This entry records calculated outward shift of the neighbours and defect formation energy for 14 point defects in crystals that contain zirconium. All values were obtained with PET-OMat-S as implemented in UPET 0.3.1.

```
crystal,crystal structure,defect,mean outward shift of neighbours (Å),defect formation energy (eV)
LiMg14Zr,Amm2,"Mg vacancy (site 1 of 7), cell of 31 atoms",-0.020,0.794
Zr3TiN2,Amm2,"Zr vacancy (site 1 of 2), cell of 23 atoms",0.119,3.282
ZrTiN,Pmn2_1,"Ti vacancy, cell of 23 atoms",0.103,3.470
ZrRuO4,Cmmm,"Ru vacancy, cell of 23 atoms",0.221,3.789
ZrHfTi2Si8,C222,"Zr-on-Si antisite (next to 2 Hf, 5 Si, 2 Ti and 1 Zr), cell of 36 atoms",0.076,0.846
ZrWS2,Pmm2,"S vacancy (next to 4 W and 2 Zr), cell of 31 atoms",-0.033,1.778
Zr5Al2C3,R-3m,"Zr vacancy (site 1 of 3), cell of 29 atoms",0.133,7.092
ZrNbN2,P-6m2,"Nb-on-Zr antisite, cell of 36 atoms",-0.028,1.353
ZrHf,WC type,"Zr vacancy, cell of 35 atoms",0.002,2.355
YZr2Hf,P3m1,"Zr-on-Y antisite (site 1 of 3), cell of 48 atoms",-0.038,-0.226
ZrTiNbN3,I4mm,"Nb-on-Zr antisite, cell of 30 atoms",-0.004,1.643
Zr2HfN3,P-3m1,"N vacancy (next to 3 Hf and 3 Zr), cell of 23 atoms",0.039,3.456
Zr3InN2,P6_3/mmc,"Zr vacancy (3-fold site), cell of 35 atoms",0.096,2.435
ZrHfSe2O2,Pmm2,"Zr-on-Hf antisite, cell of 24 atoms",0.003,0.103
```

In most cases, a crystal with a higher defect formation energy also has a larger outward shift of the neighbours. Comparing the S vacancy in ZrWS2 with the Zr-on-Hf antisite in ZrHfSe2O2 gives a counterexample. The defect formation energy is higher for the S vacancy in ZrWS2 (1.778 eV against 0.103 eV), while the outward shift of the neighbours is smaller (-0.033 Å against 0.003 Å). The Ru vacancy in ZrRuO4 shows the largest outward shift of the neighbours, 0.221 Å, whereas the Zr-on-Y antisite in YZr2Hf shows the smallest, -0.038 Å.

The defect energies are for neutral defects, with atoms exchanged against the pure elements.